# Minimum direct gap and electron affinity for films with (10-10) faces

We calculated the minimum direct gap and electron affinity of 10 films with (10-10) faces at the PBE level with CP2K. The values are listed in the table below. The atomic positions and cell parameters used were those obtained from a previous PBEsol relaxation.

| crystal | crystal structure | film | minimum direct gap (eV) | electron affinity (eV) |
|---|---|---|---|---|
| AlN(10-10) | wurtzite | 10.8 Å | 2.9 | 2.976 |
| HgSe(10-10) | P3_121 | 13.5 Å | 1.0 | 4.658 |
| Cs3RbI2Br2(10-10) | R-3m | 6.0 Å | 3.0 | 1.766 |
| Cd3Hg3TeSe2S3(10-10) | P31m | 12.8 Å | 0.8 | 4.682 |
| PtTe2(10-10) | CdI2 type | 3.5 Å | 1.2 | 3.904 |
| CuScO2(10-10) | R-3m | 5.5 Å | 1.0 | 4.380 |
| GaN(10-10) | wurtzite | 8.3 Å | 1.7 | 4.007 |
| BP(10-10) | wurtzite | 11.0 Å | 1.5 | 4.436 |
| BaSr2O3(10-10) | P-3m1 | 6.4 Å | 0.7 | 0.801 |
| Li3P(10-10) | P6_3/mmc | 3.6 Å | 0.9 | 2.136 |

Cs3RbI2Br2(10-10) shows the largest minimum direct gap of all entries, 3.0 eV. At the other end of the range lies BaSr2O3(10-10), with 0.7 eV. The data do not reveal any clear connection between the electron affinity and the minimum direct gap.